The table below lists the lattice parameter a and formation energy of 8 crystals of space group Pm-3m that contain carbon. I calculated all values with LDA in GPAW 26.7.0.

| crystal | a (Å) | formation energy (eV/atom) |
|---|---|---|
| Zr3NbC4 | 4.573 | -0.89 |
| HfNb3C4 | 4.454 | -0.75 |
| ZrNb3C4 | 4.465 | -0.74 |
| Ta3NbC4 | 4.412 | -0.69 |
| YRh3C | 4.098 | -0.52 |
| Ta4PC3 | 4.572 | -0.35 |
| Mn3GaC | 3.728 | -0.13 |
| Mn3InC | 3.820 | 0.00 |

I find the largest lattice parameter a for Zr3NbC4, 4.573 Å, and the smallest for Mn3GaC, 3.728 Å. On the whole, the formation energy is lower where the lattice parameter a is larger, though not in every case. Compare Ta4PC3 with HfNb3C4. Although Ta4PC3 has the larger lattice parameter a, 4.572 Å against 4.454 Å, its formation energy of -0.35 eV/atom is higher than that of HfNb3C4, -0.75 eV/atom. The 4 crystals that contain niobium have a mean lattice parameter a of 4.476 Å, the others one of 4.054 Å. Compare Zr3NbC4 with Ta4PC3. With 4.573 Å and 4.572 Å, the two are almost alike in lattice parameter a, yet the formation energy is -0.89 eV/atom for Zr3NbC4 and -0.35 eV/atom for Ta4PC3.